### Calculated surface energy and net spin moment per atom of films with (110) faces that contain cobalt

The table lists surface energy and net spin moment per atom for 9 films with (110) faces that contain cobalt, calculated with PBE in Quantum ESPRESSO 7.5.

```
crystal        crystal structure   film  surface energy (J/m²)  net moment per atom (μB)
Fe2CoNi(110)              P4/mmm  8.2 Å                    1.9                       2.0
MnCo2Pd(110)                P4mm  5.8 Å                    1.9                       2.0
MnCo2Au(110)                Pmm2  4.3 Å                    1.5                       1.9
AlFe2Co3(110)             P4/mmm  8.1 Å                    2.2                       1.6
Co2Cu(110)                I4/mmm  5.4 Å                    2.1                       1.2
MnAlCoCu(110)               P4mm  4.2 Å                    1.6                       1.2
LiCoO2(110)               P4/mmm  4.2 Å                    0.3                       0.7
CoGe(110)              CsCl type  4.1 Å                    0.8                       0.3
TiTaCoRu(110)               P4mm  4.4 Å                    2.0                       0.0
```

Averaged over the 3 crystals that contain manganese, the net spin moment per atom is 1.7 μB. Over the remaining crystals it is 1.0 μB. Sorting by net spin moment per atom leaves the surface energy without a clear pattern.